Crystals of space group Amm2 compared by maximum zone-centre phonon frequency without LO shift and transverse speed of sound

We calculated the maximum zone-centre phonon frequency without LO shift and transverse speed of sound of 11 crystals of space group Amm2 with MACE-MPA-0, running the calculations in MACE 0.3.16. The table gathers the results.

\begin{tabular}{lrr}
\hline
crystal & max. phonon at Γ, no LO shift (cm⁻¹) & transverse speed of sound (km/s) \\
\hline
IrMoO5 & 736 & 2.77 \\
Pd5PtSi3 & 367 & 2.22 \\
Pd3PtSi2Ge2 & 288 & 2.20 \\
Hf4ZnCdO10 & 654 & 2.53 \\
TaNbN2 & 631 & 3.91 \\
TiFe3NiPt & 272 & 2.46 \\
Ag8SbAs3 & 146 & 1.17 \\
Sc2TiFeO6 & 735 & 2.93 \\
BaScSiGe & 246 & 2.18 \\
Al3NiCuPt & 336 & 2.29 \\
Cu3AgAu2Sn2 & 163 & 1.14 \\
\hline
\end{tabular}

For maximum zone-centre phonon frequency without LO shift, the table runs from 146 cm⁻¹ for Ag8SbAs3 up to 736 cm⁻¹ for IrMoO5. A crystal with a higher maximum zone-centre phonon frequency without LO shift will, more often than not, also have a higher transverse speed of sound. Not every pair follows this rule. IrMoO5 has a higher maximum zone-centre phonon frequency without LO shift than TaNbN2 (736 cm⁻¹ against 631 cm⁻¹), yet its transverse speed of sound is lower: 2.77 km/s against 3.91 km/s. A mean maximum zone-centre phonon frequency without LO shift of 708 cm⁻¹ for the 3 crystals that contain oxygen stands against 306 cm⁻¹ for all the others.